The table lists 13 crystals of space group C2/m with their transverse speed of sound, Poisson's ratio and minimum optical phonon frequency. We calculate all values with r2SCAN in the unnamed code.

\begin{tabular}{lrrr}
\hline
crystal & transverse speed of sound (km/s) & Poisson's ratio & min. optical phonon at Γ (cm⁻¹) \\
\hline
InCu7O4 & 1.124 & 0.459 & 34 \\
InAu7O4 & 0.643 & 0.471 & 11 \\
ZnSnO3 & 2.835 & 0.337 & 77 \\
ZnWO3 & 2.369 & 0.370 & 91 \\
Cs2CuAuO2 & 1.077 & 0.358 & 30 \\
ScIn2Cu3O6 & 2.647 & 0.369 & 64 \\
LaInCu2O4 & 2.167 & 0.394 & 71 \\
Sc3AlN4 & 6.136 & 0.208 & 192 \\
MgTa2O6 & 2.715 & 0.311 & -104 \\
Sc4AlInN6 & 5.383 & 0.221 & 135 \\
Sr4GeSnO8 & 3.646 & 0.255 & 70 \\
BaMg2Hg3O6 & 1.853 & 0.352 & 32 \\
Li3Ag5O4 & 1.360 & 0.404 & -189 \\
\hline
\end{tabular}

The minimum optical phonon frequency of Sc3AlN4 is 192 cm⁻¹. This is the highest value here. The lowest value belongs to Li3Ag5O4, at −189 cm⁻¹. The transverse speed of sound and the minimum optical phonon frequency tend to rise together. A higher transverse speed of sound usually goes with a higher minimum optical phonon frequency. An exception is MgTa2O6 against InCu7O4. Its transverse speed of sound is higher (2.715 km/s against 1.124 km/s), yet its minimum optical phonon frequency is lower (−104 cm⁻¹ against 34 cm⁻¹). Sr4GeSnO8 and ZnWO3 give one more counterexample. Here Sr4GeSnO8 has the higher transverse speed of sound: 3.646 km/s versus 2.369 km/s. But the minimum optical phonon frequency of Sr4GeSnO8 is 70 cm⁻¹, and that value is lower than the 91 cm⁻¹ of ZnWO3. Group the crystals. Those that contain scandium (3 of them) average 130 cm⁻¹ in minimum optical phonon frequency. The remaining ones average 12 cm⁻¹. Read each negative number in this phonon table as an imaginary frequency. The structure with such a frequency is unstable in its present form. We cannot tell from these calculations whether all the crystals can be made. Some of them are so far only on paper.